This table holds calculated minimum direct gap and volume per atom for 10 crystals of space group P2. The calculations were done in GPAW at the PBEsol level.

\begin{tabular}{lrr}
\hline
crystal & minimum direct gap (eV) & volume per atom (Å³) \\
\hline
SiGeSnPbO8 & 1.0 & 10.525 \\
MgHfTa2O8 & 3.9 & 11.558 \\
HfTi2GeO8 & 2.8 & 11.874 \\
AlCuMo2O8 & 0.7 & 10.219 \\
MgTiTa2O8 & 2.8 & 10.968 \\
AlCuW2O8 & 0.8 & 10.372 \\
MgZrTa2O8 & 3.8 & 11.570 \\
TiSiO4 & 4.0 & 15.746 \\
AuW2SbO8 & 1.5 & 13.258 \\
ScCuW2O8 & 1.0 & 11.264 \\
\hline
\end{tabular}

No crystal in the table exceeds the volume per atom of TiSiO4, which is 15.746 Å³, and none falls below that of AlCuMo2O8, which is 10.219 Å³. In most cases, the crystals with a larger minimum direct gap are also those with a larger volume per atom.

Compare MgHfTa2O8 with AuW2SbO8. The minimum direct gap of MgHfTa2O8 is larger (3.9 eV against 1.5 eV), while its volume per atom is smaller (11.558 Å³ against 13.258 Å³), contrary to the tendency. Along MgTiTa2O8 10.968 Å³, MgZrTa2O8 11.570 Å³, MgHfTa2O8 11.558 Å³, where only one element moves down its group, the volume per atom follows no steady direction.